### Computed ionisation energy, minimum direct gap and electron affinity of sheets that contain sulfur

What you see in the table are the ionisation energy, minimum direct gap and electron affinity of 6 sheets that contain sulfur, calculated with PBE using CP2K. We took the structures as relaxed with r2SCAN+D3(BJ) and did not relax them again.

| crystal | form | ionisation energy (eV) | minimum direct gap (eV) | electron affinity (eV) |
|---|---|---|---|---|
| Hf2TiS6 | 2 layers | 6.3 | 0.630 | 5.7 |
| Hf3Se5S | single layer | 5.9 | 0.997 | 5.0 |
| HfSn3S8 | single layer | 6.9 | 1.302 | 6.1 |
| HfTiS4 | 2 layers | 6.2 | 0.527 | 5.7 |
| WMoSe2S2 | 2 layers | 5.2 | 1.578 | 3.9 |
| W2MoS6 | single layer | 5.7 | 1.658 | 4.0 |

The ionisation energy is highest for HfSn3S8 (6.9 eV) and lowest for WMoSe2S2 (5.2 eV). The ionisation energy and the electron affinity mostly go up together here. Where the ionisation energy is higher, the electron affinity is usually larger too.